### Computed Fermi velocity and mean nearest-neighbour distance across crystals of the CsCl type

Here we collect 10 crystals of the CsCl type and their Fermi velocity and mean nearest-neighbour distance. Every value was calculated with r2SCAN, using the unnamed plane-wave code.

| crystal | mean Fermi velocity (×10⁵ m/s) | mean nearest-neighbour distance (Å) |
|---|---|---|
| NiW | 3.132 | 2.58 |
| GdAg | 4.250 | 3.16 |
| PbSe | 4.293 | 3.26 |
| ThSb | 4.312 | 3.35 |
| AgRe | 5.100 | 2.72 |
| PbTe | 5.681 | 3.45 |
| MnPt | 7.440 | 2.69 |
| LiPd | 8.300 | 2.56 |
| ZnCd | 14.797 | 2.88 |
| GaIn | 14.971 | 3.08 |

For these crystals, knowing the mean nearest-neighbour distance tells you little about the Fermi velocity.